**Density, lattice parameter a and formation energy of crystals of space group P6/mmm that contain silicon**

For 12 crystals of space group P6/mmm that contain silicon I calculated density, lattice parameter a and formation energy with MACE-MPA-0. The runs were done in MACE, and the results are in the table. Note on the mass column: it is determined by the formula and involves no calculation.

| crystal | mean atomic mass (u) | density (g/cm³) | a (Å) | formation energy (eV/atom) |
|---|---|---|---|---|
| CoSi2 | 38 | 5.280 | 4.09 | 0.2871 |
| NbSi2 | 50 | 5.544 | 4.43 | −0.0561 |
| TaSi2 | 79 | 8.736 | 4.45 | 0.0317 |
| Ni6MoSi6 | 47 | 6.715 | 4.82 | −0.4657 |
| CoSi | 44 | 5.713 | 4.84 | −0.4144 |
| ZrFe6Si6 | 46 | 6.209 | 4.88 | −0.4800 |
| Ru6MoSi6 | 67 | 7.918 | 5.33 | −0.1930 |
| CaZrPd6Si4 | 74 | 7.321 | 5.51 | −0.6518 |
| CaZrRh6Si4 | 72 | 7.431 | 5.55 | −0.8621 |
| BaHfIr6Si4 | 132 | 13.134 | 5.57 | −0.5717 |
| BaTiIr6Si4 | 121 | 12.146 | 5.59 | −0.4672 |
| BaZrIr6Si4 | 125 | 12.345 | 5.60 | −0.6179 |

Formation energy and lattice parameter a run against each other here: a higher formation energy mostly comes with a smaller lattice parameter a. Compare BaTiIr6Si4 with CaZrPd6Si4: formation energy −0.4672 eV/atom against −0.6518 eV/atom, so BaTiIr6Si4 has the higher formation energy. Its lattice parameter a, 5.59 Å, is still larger than the 5.51 Å of CaZrPd6Si4. Splitting the table, the 3 crystals that contain iridium average 5.59 Å in lattice parameter a, against 4.88 Å for all others. The substitution series BaTiIr6Si4 5.59 Å, BaZrIr6Si4 5.60 Å, BaHfIr6Si4 5.57 Å shows no steady direction in lattice parameter a. Of all entries, BaZrIr6Si4 has the largest lattice parameter a, at 5.60 Å. CoSi2 has the smallest, at 4.09 Å.